The maximum shift of a host atom, defect formation energy and outward shift of the neighbours of 7 gallium vacancies have been calculated with SevenNet-0, using SevenNet. The results are collected in the following table.

```
crystal    crystal structure                                      defect  max. shift of a host atom (Å)  defect formation energy (eV)  mean outward shift of neighbours (Å)
AlGa2InO6                 R3  Ga vacancy (site 2 of 2), cell of 39 atoms                           0.38                         8.231                                 0.174
GaIn2Sb3                P3m1                Ga vacancy, cell of 23 atoms                           0.35                         1.146                                −0.199
AgGaS2                 I-42d                Ga vacancy, cell of 31 atoms                           0.33                         3.536                                −0.124
AlGa2As3                  Cm  Ga vacancy (site 2 of 4), cell of 23 atoms                           0.26                         2.174                                −0.252
GaInSb2                P-4m2                Ga vacancy, cell of 31 atoms                           0.26                         1.088                                −0.240
VGaC2                    R3m                Ga vacancy, cell of 27 atoms                           0.19                         4.078                                 0.015
Ga6AsP5                   Cm  Ga vacancy (site 3 of 6), cell of 35 atoms                           0.16                         1.584                                −0.071
```

The values show no evident connection between the defect formation energy and the maximum shift of a host atom. Among the crystals, 3 contain indium. Their mean maximum shift of a host atom is 0.33 Å, against 0.24 Å for the remainder. The defect energies are calculated for neutral defects, with atoms exchanged with the pure elements.